## Maximum atomic spin moment and gap between filled and empty levels of point defects in crystals that contain gold

The maximum atomic spin moment and gap between filled and empty levels tabulated here were calculated for 11 point defects in crystals that contain gold. The calculations used r2SCAN and were run in the unnamed code.

```
crystal     crystal structure                                      defect  max. spin moment of an atom (μB)  gap between filled and empty levels (eV)
AuPO4                    C2/c                  Ge-doped, cell of 36 atoms                             0.572                                     0.667
Cs4AgAu3O4               Fmm2                  Co-doped, cell of 36 atoms                             1.719                                     0.543
BaAu2SnS4              C222_1                   V-doped, cell of 32 atoms                             1.018                                     0.585
KAuS                     Cmcm                  Bi-doped, cell of 24 atoms                             0.203                                     0.593
CsAuBr3                I4/mmm                  Te-doped, cell of 30 atoms                             0.315                                     0.000
LiAuF6                    R-3                  Cd-doped, cell of 32 atoms                             0.400                                     0.000
AuO                    P2_1/c                   N-doped, cell of 32 atoms                             0.619                                     0.203
LaYCuAuO4               P-6m2                  Mn-doped, cell of 48 atoms                             3.293                                     0.585
CsAuO                  I4/mmm                                     8.33% F                             0.156                                     0.780
NbAu3Te4                P-43m                  Cd-doped, cell of 32 atoms                             0.406                                     0.152
Au2SnS3                    Cc  Au vacancy (site 2 of 2), cell of 35 atoms                             0.226                                     0.159
```

Although the gap between filled and empty levels of Bi-doped KAuS (0.593 eV) is close to that of Mn-doped LaYCuAuO4 (0.585 eV), their maximum atomic spin moments differ markedly: 0.203 μB against 3.293 μB. The gap between filled and empty levels and the maximum atomic spin moment do not appear to be related in any consistent way here. A mean gap between filled and empty levels of 0.556 eV is found for the 5 crystals that contain oxygen, and one of 0.248 eV for those that do not.